Calculated volume per atom and maximum atomic spin moment of crystals of space group I4/mmm

We consider 6 crystals of space group I4/mmm. Their volume per atom and maximum atomic spin moment were calculated at the optB86b-vdW level with VASP 6.6.1 and are listed in the table.

```
crystal,volume per atom (Å³),max. spin moment of an atom (μB)
FeN,8.3,2.00
Mn3Al,12.1,2.45
MnCo5Pt2,12.1,2.88
AlFe2W,12.4,0.90
AlFe2Mo,12.4,1.01
MnAu2,16.4,3.79
```

The values of the volume per atom span a range between FeN, at 8.3 Å³, and MnAu2, at 16.4 Å³. No systematic connection between the maximum atomic spin moment and the volume per atom is apparent in these results. Averaged over the 3 crystals that contain manganese, the volume per atom is 13.5 Å³. For the remaining crystals, the average is 11.0 Å³.